The table lists the work function and surface energy of 10 films with (11-20) faces that contain tin. All values were calculated with PBEsol in SIESTA.

```
crystal	crystal structure	film	work function (eV)	surface energy (J/m²)
AuPd2Sn2(11-20)	P3m1	6.7 Å	4.4	1.1
Li3ZnSn(11-20)	R3m	6.8 Å	3.7	0.9
PtSn(11-20)	NiAs type	6.2 Å	4.5	1.3
TaSnS2(11-20)	P6_3/mmc	6.6 Å	4.2	1.3
MgSnSb2(11-20)	R3m	6.9 Å	4.7	0.5
ZnSnTeC(11-20)	R3m	5.7 Å	4.4	0.5
CuAuSn2(11-20)	P-6m2	4.2 Å	4.4	1.0
Sn2SeS(11-20)	R-3m	6.2 Å	4.1	0.6
Ag2PdSn(11-20)	P3m1	4.6 Å	4.4	1.0
MnCoSn(11-20)	P6_3/mmc	8.6 Å	4.4	1.5
```

The largest work function belongs to MgSnSb2(11-20). The smallest work function belongs to Li3ZnSn(11-20). Sorting these crystals by surface energy gives no clear pattern in the work function.